## Crystals that contain lanthanum: net spin moment per atom and degree of spin polarisation near the Fermi level

Listed below are 10 crystals that contain lanthanum with their net spin moment per atom and degree of spin polarisation near the Fermi level, as calculated with PBEsol in GPAW 26.7.0.

| crystal | structure | net moment per atom (μB) | degree of spin polarisation (%) |
|---|---|---|---|
| La2AlRuO6 | I4/m | 0.1 | 83 |
| LaCeH6 | R-3m | 0.1 | 98 |
| CaLa2CrO6 | R-3 | 0.2 | 100 |
| La2MnFeSi2 | P-4m2 | 0.3 | 45 |
| LaMnAs | P4/nmm | 0.3 | 77 |
| LaVZn2 | P4/mmm | 0.4 | 5 |
| LaIn2Fe | Cmmm | 0.5 | 37 |
| LaMn2Ge2 | I4/mmm | 0.7 | 19 |
| LaCrGe2 | Cmcm | 0.8 | 14 |
| LaMg2Mn | P4/mmm | 0.9 | 13 |

The table showed a tendency for crystals of higher degree of spin polarisation near the Fermi level to have a smaller net spin moment per atom. An exception was LaMn2Ge2: its degree of spin polarisation near the Fermi level of 19 % was higher than the 5 % of LaVZn2, yet its net spin moment per atom, 0.7 μB, was larger than that of LaVZn2, 0.4 μB.